### Crystals of space group R3m, density and mean nearest-neighbour distance from calculation

For 10 crystals of space group R3m, density and mean nearest-neighbour distance were computed at the r2SCAN level using VASP and are summarized in the table. The mean atomic mass is not a calculated quantity. It follows directly from the chemical formula.

```
crystal     density (g/cm³)  mean atomic mass (u)  mean nearest-neighbour distance (Å)
InHgPt                12.75                 170.2                                2.770
Zr3TiZn8               7.27                  70.4                                2.704
Ga4InSb5               5.53                 100.3                                2.670
InCdSbS                5.19                  95.3                                2.629
Ga7Sb2As5              5.36                  79.0                                2.484
Si12GeSn               2.95                  37.7                                2.370
Al4GaP5                2.70                  33.3                                2.366
TaVSiC                 8.81                  68.0                                2.220
TaNbVC2                9.68                  69.8                                2.143
Si3GeSn2C4             5.06                  44.2                                2.010
```

The largest mean nearest-neighbour distance is found for InHgPt, the smallest mean nearest-neighbour distance for Si3GeSn2C4. Crystals with a higher mean atomic mass tend to have a larger mean nearest-neighbour distance. TaNbVC2 deviates from this trend: its mean atomic mass (69.8 u) exceeds that of Si12GeSn (37.7 u), yet its mean nearest-neighbour distance (2.143 Å) is smaller than that of Si12GeSn (2.370 Å). The tendency is also broken by InCdSbS relative to Zr3TiZn8: mean atomic mass of 95.3 u against 70.4 u, but mean nearest-neighbour distance of 2.629 Å against 2.704 Å, so the mean nearest-neighbour distance of InCdSbS is smaller despite its higher mean atomic mass. The synthesisability of these crystals is outside the scope of such calculations. Some have not been prepared and are known only theoretically.